# Tabulated bulk modulus, shear modulus and density for crystals that contain platinum

For 14 crystals that contain platinum, the bulk modulus, shear modulus and density were computed with MACE using MACE-MPA-0. The values are collected in the table below. As for the mean atomic mass, it follows from the formula alone and is not a product of the calculations.

```
crystal,mean atomic mass (u),bulk modulus (GPa),shear modulus (GPa),density (g/cm³)
CoPtSiGe (P2_1),89,147.61,35.56,10.492
CaMgPt3O8 (R3m),60,118.64,38.94,7.749
In2Pt8Te (P4/mmm),174,165.76,42.80,16.539
TiCu9Pt2 (P4/mmm),84,143.30,47.62,10.735
Sr3CaPtO6 (R-3c),54,99.02,51.04,6.085
Pt2SiGe (P2_1/c),123,164.83,51.25,12.707
Co2PdPtSiGe3 (Pm),83,148.75,60.90,9.520
Fe3Co2Pt (P4/mmm),80,192.14,61.01,10.604
Ni2Pd2Pt3 (R3m),131,205.61,64.32,15.002
NiPt3 (Cu3Au type),161,240.23,75.51,18.282
PtMo3 (Cu3Au type),121,275.94,80.33,12.799
CoCuPt2 (Pmmm),128,209.47,82.80,15.532
MnCoNi9Pt (P4mm),70,204.51,98.24,10.020
VPt4Mo (C2/m),155,268.15,121.38,17.011
```

The table shows a general tendency for the mean atomic mass to rise with the density, even if individual crystals depart from it. Counter to this trend, the density of TiCu9Pt2 (10.735 g/cm³) is higher than that of CoPtSiGe (10.492 g/cm³), and yet the mean atomic mass of TiCu9Pt2 (84 u) is lower than that of CoPtSiGe (89 u). No crystal in the table exceeds NiPt3 in density (18.282 g/cm³), and none falls below Sr3CaPtO6 (6.085 g/cm³).